On the ionisation energy and band gap of films with (10-10) faces

Each of the 17 films with (10-10) faces in the table has been treated with r2SCAN in the unnamed plane-wave code, and the ionisation energy and band gap given there are the results of these calculations.

\begin{tabular}{lrrrr}
\hline
crystal & crystal structure & film & ionisation energy (eV) & band gap (eV) \\
\hline
Mg2CdO3(10-10) & P-3m1 & 5.4 Å & 2.68 & 0.321 \\
Ge3Sn(10-10) & P-3m1 & 10.8 Å, H-capped & 4.39 & 0.516 \\
AlInCu2O4(10-10) & P-3m1 & 5.3 Å & 4.95 & 0.875 \\
AlGaInAs3(10-10) & – & 7 Å, As at the surface & 5.12 & 1.264 \\
ZnO(10-10) & wurtzite & 11.4 Å & 5.87 & 1.287 \\
InP(10-10) & wurtzite & 10.8 Å & 5.36 & 1.377 \\
ZnS(10-10) & P6\_3mc & 7.8 Å & 5.31 & 1.424 \\
MgTe(10-10) & NiAs type & 18.1 Å & 5.94 & 1.644 \\
CdTe(10-10) & wurtzite & 12.1 Å & 5.54 & 1.674 \\
AlAs(10-10) & wurtzite & 10.4 Å & 5.60 & 1.924 \\
AlInO3(10-10) & P6\_3/mmc & 5.6 Å & 6.22 & 2.132 \\
Mg2TeSe(10-10) & – & 7 Å, Se at the surface & 5.83 & 2.153 \\
GeC(10-10) & wurtzite & 16.9 Å, H-capped & 4.42 & 2.832 \\
AlN(10-10) & wurtzite & 13.5 Å & 5.80 & 3.233 \\
Li2HCl(10-10) & R-3m & 4.8 Å & 5.93 & 4.169 \\
BaCl2(10-10) & P-62m & 13.8 Å & 7.21 & 5.296 \\
ThNa2F6(10-10) & P-62m & 10.4 Å & 8.35 & 7.241 \\
\hline
\end{tabular}

The ionisation energy ranges from 2.68 eV for Mg2CdO3(10-10) to 8.35 eV for ThNa2F6(10-10). The table shows a general tendency for the ionisation energy to rise with the band gap, even if individual crystals depart from it. The tendency is not without exceptions. Thus GeC(10-10) has a larger band gap than ZnO(10-10) (2.832 eV against 1.287 eV), yet its ionisation energy is lower: 4.42 eV compared with 5.87 eV.